For 8 crystals that contain iodine, PBEsol calculations in Quantum ESPRESSO yield the mean nearest-neighbour distance, band gap and density shown in the table.

```
crystal     structure  mean nearest-neighbour distance (Å)  band gap (eV)  density (g/cm³)
Li6PIO5         F-43m                                 1.87           5.26              3.1
NaCuI2O6           Pc                                 1.89           1.15              4.5
Cs2PtI6         Fm-3m                                 2.97           0.34              5.7
Ca3AsI3         Pm-3m                                 3.07           1.18              4.1
CsGeI2Br       P4/mmm                                 3.08           0.29              4.7
Cs2SnI6         Fm-3m                                 3.14           0.00              4.9
CsRbInAgI6      F-43m                                 3.16           0.00              5.0
NaI         CsCl type                                 3.45           2.26              3.9
```

Averaged over the 4 crystals that contain caesium, the band gap is 0.16 eV. The other crystals average 2.46 eV. The density and the band gap mostly move in opposite directions across the table. Cs2PtI6 and Cs2SnI6 go the other way. Cs2PtI6 has the higher density, 5.7 g/cm³ against 4.9 g/cm³, and still its band gap is larger, 0.34 eV against 0.00 eV.